# Computed band gaps for crystals of space group P3m1 that contain phosphorus

Using the unnamed code with r2SCAN, we computed the band gaps of 6 crystals of space group P3m1 that contain phosphorus, and the table reports the results. Prior to these calculations, the structures were relaxed with PBE. The mean atomic mass in the table is not a result of the calculations but follows directly from the formula.

```json
[
  {"crystal": "In2SbP", "mean atomic mass (u)": 95.6, "band gap (eV)": 0.00},
  {"crystal": "AlInBiP", "mean atomic mass (u)": 95.4, "band gap (eV)": 0.00},
  {"crystal": "AlInSbP", "mean atomic mass (u)": 73.6, "band gap (eV)": 0.00},
  {"crystal": "AlIn2P3", "mean atomic mass (u)": 58.3, "band gap (eV)": 1.48},
  {"crystal": "Ga5InAsP5", "mean atomic mass (u)": 57.8, "band gap (eV)": 1.18},
  {"crystal": "Ga3InP4", "mean atomic mass (u)": 56.0, "band gap (eV)": 1.16}
]
```

Crystals with a larger band gap tend to have a lower mean atomic mass, although the trend is not strict. AlIn2P3 runs against this trend. Its band gap is larger than that of Ga3InP4 (1.48 eV against 1.16 eV), yet its mean atomic mass is higher (58.3 u against 56.0 u).